Calculated density and mean nearest-neighbour distance of 13 crystals that contain arsenic (PBE, Quantum ESPRESSO). The formula alone gives the mean atomic mass. It is not a calculated result. Calculations of this kind cannot tell whether each crystal can be made, and some of them exist only on paper.

| crystal | structure | density (g/cm³) | mean nearest-neighbour distance (Å) | mean atomic mass (u) |
|---|---|---|---|---|
| Al2AsN | P3m1 | 3.640 | 2.062 | 35.7 |
| In5As2P3 | R3m | 4.907 | 2.603 | 81.7 |
| In6SbAsP2N2 | P3m1 | 5.482 | 2.414 | 81.3 |
| B3As2N | P3m1 | 4.770 | 1.843 | 32.7 |
| GaIn3Sb2As2 | R3m | 5.345 | 2.688 | 100.9 |
| PbSb2As2O9 | I4/mmm | 5.677 | 2.030 | 53.2 |
| In2SbAs | R3m | 5.369 | 2.729 | 106.6 |
| GaIn2As2N | I-4m2 | 5.670 | 2.375 | 77.2 |
| AlGa2AsN4 | P-42m | 4.940 | 1.968 | 37.2 |
| InBAsP | R3m | 4.900 | 2.225 | 57.9 |
| SrAgAs | P6_3/mmc | 5.886 | 2.883 | 90.1 |
| Al2GaInAsP3 | Pmm2 | 3.704 | 2.415 | 50.8 |
| Ti2InFe4As | R-3m | 8.162 | 2.458 | 63.6 |

Mean atomic mass and mean nearest-neighbour distance tend to rise together. The trend does not hold for In6SbAsP2N2 and Ti2InFe4As. In6SbAsP2N2 has the higher mean atomic mass, 81.3 u against 63.6 u, but its mean nearest-neighbour distance is smaller, 2.414 Å against 2.458 Å.

GaIn2As2N and Al2GaInAsP3 also depart from the tendency: the mean atomic mass of GaIn2As2N is higher (77.2 u against 50.8 u), but its mean nearest-neighbour distance is smaller (2.375 Å against 2.415 Å). The mean nearest-neighbour distance ranges from 1.843 Å for B3As2N to 2.883 Å for SrAgAs.